We calculated distance to the site's neighbours and change in volume per atom for 16 aluminium-doped crystals. The method was PBE+D3(BJ), and the program was VASP.

| crystal | crystal structure | defect | mean distance to neighbours (Å) | change in volume (%) |
|---|---|---|---|---|
| ZrTiTe4 | P2/m | Al-doped, cell of 24 atoms | 2.80 | 1.726 |
| ZrPtSe4 | P-3m1 | Al-doped, cell of 24 atoms | 2.55 | -0.018 |
| In4TeSe2S | P3m1 | Al-doped, cell of 32 atoms | 2.52 | -1.138 |
| HfSn3SeS7 | Pm | Al-doped, cell of 24 atoms | 2.48 | -3.159 |
| Sn4Se3S5 | P3m1 | Al-doped, cell of 36 atoms | 2.47 | -3.111 |
| SnS2 | CdI2 type | Al-doped, −1.2% biaxial strain in the (0001) plane, cell of 27 atoms | 2.45 | -3.883 |
| ZrHfS4 | P-3m1 | Al-doped, cell of 24 atoms | 2.44 | -2.441 |
| NbMoS4 | P-6m2 | Al-doped, cell of 24 atoms | 2.44 | 0.197 |
| In4Se3S | P3m1 | Al-doped, cell of 32 atoms | 2.42 | -1.151 |
| TiMoS4 | P-6m2 | Al-doped, cell of 24 atoms | 2.42 | -0.190 |
| WMo2SeS5 | P3m1 | Al-doped, cell of 36 atoms | 2.40 | 0.261 |
| CdCl2 | R-3m | Al-doped, cell of 36 atoms | 2.36 | 0.069 |
| ZnSiN2 | R3m | Al-doped, +0.8% biaxial strain in the (0001) plane, cell of 28 atoms | 1.87 | -0.858 |
| CdMoTeO6 | P-42_1m | Al-doped, cell of 36 atoms | 1.84 | -3.983 |
| SnO | P4/nmm | Al-doped, cell of 32 atoms | 1.83 | -2.492 |
| Hg2SiO4 | Fddd | Al-doped, cell of 28 atoms | 1.78 | -0.891 |

Of all entries, Al-doped ZrTiTe4 has the largest change in volume per atom (1.726 %). Al-doped CdMoTeO6 has the smallest (-3.983 %). The change in volume per atom and the distance to the site's neighbours show no clear relation in this table. The mean change in volume per atom is -3.161 % among the 4 crystals that contain tin. It is -0.701 % among the others.